Table of band gap and volume per atom: crystals that contain sodium

Below are calculated values of the band gap and volume per atom for 11 crystals that contain sodium. The method throughout was r2SCAN+rVV10, run in the unnamed plane-wave code. Mean atomic masses are worked out from the formulae alone and are not part of the computed results. Whether every crystal here can actually be made is not something these calculations tell us. Some are known only on paper.

```
crystal               structure  mean atomic mass (u)  band gap (eV)  volume per atom (Å³)
Na3LiF4                   Pm-3m                 18.99           7.66                  11.1
NaF                   rock salt                 20.99           7.29                  11.9
NaMgF3         cubic perovskite                 20.86           7.03                  11.6
Na2MoO4                  spinel                 29.42           4.87                  13.1
NaLi2Sc3N3Cl3                Cm                 26.68           3.88                  14.7
NaGe2N3                  Cmc2_1                 35.05           3.10                  12.1
KNaTaNbO6                    R3                 43.19           2.74                  12.4
NaCoO2                     R-3m                 28.48           1.78                   9.2
NaBiO3                      R-3                 55.99           1.72                  14.1
NaLiNb2Br12                  Pc                 73.41           1.70                  28.8
NaTaNbCuO6                   R3                 45.64           1.00                  11.3
```

For band gap, the extremes are Na3LiF4 at 7.66 eV and NaTaNbCuO6 at 1.00 eV, the former being the largest and the latter the smallest in the set. There is a general tendency in the table for a larger band gap to go with a lower mean atomic mass, although it does not hold for every pair. NaGe2N3 goes against this: its band gap is larger than that of NaCoO2 (3.10 eV against 1.78 eV), yet its mean atomic mass is higher (35.05 u against 28.48 u).